**Effective electron mass, formation energy and volume per atom computed for crystals of four elements**

This entry recorded the effective electron mass, formation energy and volume per atom of 8 crystals of four elements. All values were calculated at the r2SCAN level with VASP.

\begin{tabular}{lrrrr}
\hline
crystal & structure & electron mass (mₑ) & formation energy (eV/atom) & volume per atom (Å³) \\
\hline
Y3Sc3Ta2O14 & C2 & 1.3 & -3.673 & 12.5 \\
Sr3Zr2SnO9 & Cmmm & 0.9 & -3.237 & 14.0 \\
Sr2ZrHfO6 & Pmm2 & 0.5 & -3.657 & 14.1 \\
K8SiSn3O12 & Pm & 0.5 & -1.959 & 16.6 \\
ZrTiGe2O6 & Pmm2 & 0.4 & -2.389 & 13.3 \\
Ca6Bi3Br2Cl & P31m & 0.3 & -1.541 & 36.7 \\
ZrHfRu2N4 & P2/m & 0.2 & -0.957 & 10.5 \\
Mg5Hg3SeS7 & P3m1 & 0.2 & -1.081 & 24.3 \\
\hline
\end{tabular}

For the 5 crystals that contain oxygen, the mean effective electron mass came to 0.7 mₑ. The remaining crystals averaged 0.2 mₑ. The table showed a tendency for crystals of larger effective electron mass to have a lower formation energy. Compared with Sr2ZrHfO6, Sr3Zr2SnO9 had a larger effective electron mass, 0.9 mₑ against 0.5 mₑ, but a higher formation energy, −3.237 eV/atom against −3.657 eV/atom, contrary to the tendency.